The table lists longitudinal speed of sound, mean nearest-neighbour distance, shear modulus and Debye temperature for 16 crystals that contain germanium, calculated with MACE-MPA-0 in MACE.

```
crystal            structure  longitudinal speed of sound (km/s)  mean nearest-neighbour distance (Å)  shear modulus (GPa)  elastic Debye temperature (K)
Ge3Sn2Te5               C2/m                                3.52                               3.0411                 25.5                         217.40
Ge4Se3S                Pm-3m                                4.54                               2.8081                 33.6                         298.85
GaIr3Ge2              P6/mmm                                4.71                               2.5724                 72.3                         307.82
Pt3RuSi3Ge                R3                                4.08                               2.5104                 24.1                         195.67
Mn4FeCoGe2             P-4m2                                5.38                               2.4799                 78.9                         444.88
Cd2GeSnAsP3               Pc                                4.09                               2.4650                 18.1                         222.45
TiNiGe          half-Heusler                                5.89                               2.4531                 66.2                         427.12
ZrFe6Si3Ge3             P3m1                                6.19                               2.4514                 91.2                         502.14
Ru8Si7Ge                  R3                                6.28                               2.4137                111.6                         508.09
Ga4SiGeS2                I-4                                4.76                               2.4055                 25.2                         292.53
Si9Ge                    I-4                                7.54                               2.3720                 48.0                         516.74
Ge11C                   P3m1                                4.74                               2.3534                 36.4                         315.03
Co6Ni2Si3Ge               Pm                                6.48                               2.3206                 89.6                         504.03
Fe6Ge2C                P-62m                                5.56                               2.2515                 68.7                         432.00
Mg2NbGeO6                 R3                                6.85                               1.9741                 66.4                         560.75
Na2Ga2SiGe3O12            P1                                6.08                               1.8108                 49.9                         491.03
```

- Of the crystals listed, Ru8Si7Ge has the highest shear modulus (111.6 GPa) and Cd2GeSnAsP3 the lowest shear modulus (18.1 GPa).
- In most cases, the shear modulus increases as the Debye temperature does.
- Si9Ge departs from this. Its Debye temperature is higher than that of GaIr3Ge2 (516.74 K against 307.82 K), yet its shear modulus is lower (48.0 GPa against 72.3 GPa).
- The Debye temperature of Ru8Si7Ge (508.09 K) is close to that of Si9Ge (516.74 K), yet their shear modulus differs clearly, 111.6 GPa against 48.0 GPa.